### Table of band gap, mean nearest-neighbour distance and electron affinity for films with (11-20) faces

The table holds calculated band gap, mean nearest-neighbour distance and electron affinity. It covers 9 films with (11-20) faces. The method is PBEsol, and the program is GPAW.

| crystal | crystal structure | film | band gap (eV) | mean nearest-neighbour distance (Å) | electron affinity (eV) |
|---|---|---|---|---|---|
| TlAgSe2(11-20) | R3m | 6.5 Å | 0.21 | 2.56 | 5.075 |
| MgTiAu2Ge2(11-20) | R3m | 4.3 Å | 0.23 | 2.52 | 4.353 |
| GaBSb2(11-20) | P3m1 | 7.9 Å | 0.37 | 2.34 | 4.250 |
| GaBAs2(11-20) | R3m | 7.4 Å | 0.60 | 2.15 | 4.440 |
| AlGaInAs3(11-20) | P3m1 | 8.2 Å | 1.05 | 2.48 | 4.076 |
| HgZnTe2(11-20) | R3m | 6.7 Å | 1.12 | 2.64 | 3.968 |
| Cd2TeSe(11-20) | R3m | 11.1 Å | 1.15 | 2.64 | 4.246 |
| NaBeAs(11-20) | P6_3/mmc | 5.7 Å | 1.26 | 2.36 | 3.272 |
| Ga3AlAs4(11-20) | P3m1 | 8.0 Å | 1.38 | 2.44 | 3.925 |

In this table, mean nearest-neighbour distance and electron affinity show no clear relation.